Crystals of space group Pm-3m compared by transverse speed of sound and elastic constant C12

I calculated the transverse speed of sound and elastic constant C12 for 11 crystals of space group Pm-3m with PBEsol, using Quantum ESPRESSO, and put the results in the table below.

| crystal | transverse speed of sound (km/s) | C12 (GPa) |
|---|---|---|
| K3SeF | 2.400 | 9.8 |
| Ba3GeSe4 | 2.079 | 13.8 |
| Sr3GeSe4 | 2.425 | 14.6 |
| La3PbC | 2.342 | 30.4 |
| Y3PbC | 3.016 | 34.8 |
| Ca3GeN | 3.574 | 36.2 |
| Ca3SiN | 4.071 | 36.7 |
| Sc3TlC | 3.715 | 42.2 |
| Sc3PbC | 3.602 | 42.7 |
| YIn3N4 | 3.667 | 110.8 |
| HfTi3N4 | 4.914 | 114.6 |

At the top end for elastic constant C12 is HfTi3N4 with 114.6 GPa. At the bottom is K3SeF with 9.8 GPa. Crystals with a higher transverse speed of sound mostly have a higher elastic constant C12 as well, though not in every case. Ca3SiN doesn't fit that tendency. Its transverse speed of sound is higher than that of Sc3PbC (4.071 km/s against 3.602 km/s), yet its elastic constant C12 is lower (36.7 GPa against 42.7 GPa). Going down the group in Sc3PbC 42.7 GPa, Y3PbC 34.8 GPa, La3PbC 30.4 GPa, the elastic constant C12 falls with each step.